For 12 crystals of two elements, the table gives the longitudinal speed of sound, Poisson's ratio and elastic constant C44 as calculated with SCAN in VASP.

| crystal | longitudinal speed of sound (km/s) | Poisson's ratio | C44 (GPa) |
|---|---|---|---|
| GaAu3 (Cu3Au type) | 3.01 | 0.4907 | 2.4 |
| MgAu3 (Cu3Au type) | 3.31 | 0.4195 | 28.1 |
| TaN (rock salt) | 5.75 | 0.3619 | 45.3 |
| ZnO (zinc blende) | 6.37 | 0.3457 | 73.4 |
| InAs (zinc blende) | 4.08 | 0.3055 | 36.0 |
| TiO2 (P4_2/mnm) | 9.48 | 0.3007 | 116.4 |
| HfO2 (P4_2/mnm) | 6.43 | 0.2949 | 114.1 |
| ZrRu (CsCl type) | 5.88 | 0.2928 | 75.7 |
| NaI (rock salt) | 2.98 | 0.2890 | 7.5 |
| InN (rock salt) | 6.38 | 0.2600 | 136.3 |
| SnSe (rock salt) | 3.99 | 0.2511 | 19.6 |
| VC (rock salt) | 10.67 | 0.2033 | 247.4 |

The longitudinal speed of sound and the elastic constant C44 tend to increase together across the table. An exception is GaAu3: its longitudinal speed of sound is higher than that of NaI (3.01 km/s against 2.98 km/s), yet its elastic constant C44 is lower (2.4 GPa against 7.5 GPa). The elastic constant C44 ranges from 2.4 GPa for GaAu3 to 247.4 GPa for VC.